# Calculated substitution energy and density of states near the Fermi level of lead-doped crystals

The following table contains substitution energy and density of states near the Fermi level for 7 lead-doped crystals. The values were calculated with VASP at the PBEsol level.

\begin{tabular}{lrrrr}
\hline
crystal & crystal structure & defect & substitution energy (eV) & DOS within 0.4 eV of the Fermi level (states/eV per atom) \\
\hline
Li4MgHg2Ge & R3m & Pb-doped, cell of 32 atoms & 0.447 & 0.2 \\
Mg2WB6 & P6/mmm & Pb-doped, cell of 36 atoms & 3.751 & 0.2 \\
Zn3Al2Pt3 & Pm & Pb-doped, cell of 32 atoms & 2.866 & 0.3 \\
MgAl4 & P-1 & Pb-doped, cell of 35 atoms & 0.843 & 0.4 \\
Mn2CoNiSb2 & R3m & Pb-doped, cell of 24 atoms & 1.466 & 0.5 \\
ThSb2 & Cmme & Pb-doped, +1.5\% biaxial strain in the (110) plane, cell of 24 atoms & 1.327 & 0.5 \\
Pt2WMo & Pmm2 & Pb-doped, cell of 32 atoms & 2.393 & 0.6 \\
\hline
\end{tabular}

For these crystals, the density of states near the Fermi level cannot be judged from the substitution energy, as no clear trend is seen. When the 3 crystals that contain magnesium are taken separately, their mean density of states near the Fermi level is 0.3 states/eV per atom, against 0.5 states/eV per atom for all others.

All defects are neutral. Their energies are given for atoms exchanged with the pure elements.